Below are the formation energy, density of states near the Fermi level and lattice parameter a of 9 crystals of the CdI2 type. All values come from WC calculations run in SIESTA.

```
crystal  formation energy (eV/atom)  DOS within 0.2 eV of the Fermi level (states/eV per atom)   a (Å)
Al2In                        0.1408                                                        0.4  3.0286
Fe2Ni                        0.0548                                                        0.9  2.4903
MnCo2                        0.0529                                                        1.5  2.4214
MgSi2                        0.0436                                                        0.2  3.7044
NaGe2                       -0.0548                                                        0.5  4.0471
CaSi2                       -0.4459                                                        0.2  3.8889
SrSi2                       -0.4787                                                        0.2  3.9810
BaSi2                       -0.4946                                                        0.3  4.0642
BaGe2                       -0.6555                                                        0.1  4.2686
```

The largest lattice parameter a in the table belongs to BaGe2, at 4.2686 Å, and the smallest to MnCo2, at 2.4214 Å. Where the formation energy is higher, the lattice parameter a is usually smaller. For Al2In and MnCo2, things go the other way: Al2In leads in formation energy with 0.1408 eV/atom against 0.0529 eV/atom, but its lattice parameter a is larger, at 3.0286 Å compared with 2.4214 Å. For MgSi2 3.7044 Å, CaSi2 3.8889 Å, SrSi2 3.9810 Å, BaSi2 4.0642 Å, the lattice parameter a increases steadily as one element moves down its group. For the rest of the table the mean lattice parameter a is 3.2512 Å, whereas the 4 crystals that contain silicon average 3.9096 Å.